Ionisation energy, minimum direct gap and electron affinity, calculated with BLYP in VASP, for 6 films that contain phosphorus. Values are below. Before these runs, all structures were relaxed with PBEsol.

<table>
<tr><th>crystal</th><th>crystal structure</th><th>film</th><th>ionisation energy (eV)</th><th>minimum direct gap (eV)</th><th>electron affinity (eV)</th></tr>
<tr><td>AlP(10-10)</td><td>wurtzite</td><td>6.7 Å</td><td>5.506</td><td>2.26</td><td>3.58</td></tr>
<tr><td>Al2AsP(110)</td><td>–</td><td>8 Å, P at the surface</td><td>5.313</td><td>1.80</td><td>3.95</td></tr>
<tr><td>Al2GaIn2P5(11-20)</td><td>R3m</td><td>8.0 Å</td><td>5.230</td><td>1.74</td><td>3.78</td></tr>
<tr><td>In2AsP(11-20)</td><td>P3m1</td><td>6.3 Å</td><td>5.071</td><td>1.31</td><td>3.96</td></tr>
<tr><td>BeSnP2(110)</td><td>I-42d</td><td>7.6 Å</td><td>5.037</td><td>1.14</td><td>4.29</td></tr>
<tr><td>SiGeP2(010)</td><td>Cm</td><td>3.5 Å</td><td>4.758</td><td>1.08</td><td>4.15</td></tr>
</table>

Minimum direct gap runs from 1.08 eV for SiGeP2(010) up to 2.26 eV for AlP(10-10). Sorted by ionisation energy, the crystals stand in the same order as sorted by minimum direct gap. No exceptions. 3 crystals contain aluminium. Their mean minimum direct gap is 1.93 eV. The others average 1.18 eV.